SevenNet 0.13.0 calculations with SevenNet-l3i5 give the maximum zone-centre phonon frequency without LO shift, volume per atom and density of the 10 crystals of three elements listed here.

```
crystal   structure  max. phonon at Γ, no LO shift (cm⁻¹)  volume per atom (Å³)  density (g/cm³)
Al2CO           R3m                                 771.9                 11.75              2.9
Ta4VN5         I4/m                                 592.1                 10.54             13.3
Si3GeSn2       P3m1                                 411.9                 25.41              4.3
In2PdSn        P3m1                                 157.9                 24.13              7.8
Na6SiO        P-6m2                                 311.1                 22.54              1.7
Fe4Co3Ni       Pmm2                                 313.0                 11.14              8.5
Hf2RuN3       P-3m1                                 502.5                 11.29             12.3
CrAl10W        P312                                 361.7                 15.20              4.6
ZrAlGa2     Heusler                                 149.5                 18.07              5.9
K5LiSe3       P-62m                                 384.7                 35.38              2.3
```

Where the density is higher, the volume per atom is usually smaller. An exception is In2PdSn: its density is higher than that of Al2CO (7.8 g/cm³ against 2.9 g/cm³), yet its volume per atom is larger (24.13 Å³ against 11.75 Å³). The higher density of In2PdSn relative to Al2CO, despite more volume per atom, follows from its heavier atoms: a mean atomic mass of 113.7 u against 20.5 u. The density is highest for Ta4VN5, at 13.3 g/cm³, and lowest for Na6SiO, at 1.7 g/cm³.